Using the unnamed code with PBEsol, we computed the substitution energy and change in volume per atom of 10 lead-doped crystals. The results are listed in the table.

```
crystal	crystal structure	defect	substitution energy (eV)	change in volume (%)
GaInBiAs	R3m	Pb-doped, cell of 28 atoms	0.87	1.62
GeTe	R3m	Pb-doped, cell of 54 atoms	-0.28	1.08
GeO2	P4_2/mnm	Pb-doped, cell of 24 atoms	3.83	6.06
Ta2Si	I4/mcm	Pb-doped, cell of 24 atoms	3.60	1.64
Y2ScGaN4	R3m	Pb-doped, cell of 32 atoms	2.61	2.29
Cr2WP3	P-6m2	Pb-doped, cell of 24 atoms	6.38	7.08
Al4Ga2Sb5As	P3m1	Pb-doped, cell of 48 atoms	1.23	1.51
BaMg2Ge2	I4/mmm	Pb-doped, cell of 25 atoms	0.84	1.79
Sc2Ge2Te4Se	Cm	Pb-doped, cell of 36 atoms	2.68	1.99
SrSc2O4	Cmcm	Pb-doped, cell of 42 atoms	7.54	2.30
```

The largest change in volume per atom in the table was found for Pb-doped Cr2WP3, at 7.08 %, while the smallest change in volume per atom was that of Pb-doped GeTe, at 1.08 %. I found that a larger change in volume per atom usually went together with a higher substitution energy. An exception to this was Pb-doped Y2ScGaN4: its change in volume per atom (2.29 %) was larger than that of Pb-doped Ta2Si (1.64 %), but its substitution energy (2.61 eV) was lower than that of Pb-doped Ta2Si (3.60 eV). A second departure from the tendency appeared for Pb-doped BaMg2Ge2 against Pb-doped Al4Ga2Sb5As. The larger change in volume per atom belonged to Pb-doped BaMg2Ge2 (1.79 %, compared with 1.51 % for Pb-doped Al4Ga2Sb5As), but the substitution energy we calculated for Pb-doped BaMg2Ge2 (0.84 eV) is lower than that for Pb-doped Al4Ga2Sb5As (1.23 eV). Although the change in volume per atom of Pb-doped Y2ScGaN4 (2.29 %) was very close to that of Pb-doped SrSc2O4 (2.30 %), the substitution energy was clearly different: 2.61 eV for Pb-doped Y2ScGaN4 and 7.54 eV for Pb-doped SrSc2O4. Only neutral defects were considered, with energies given relative to exchanging atoms with the pure elements.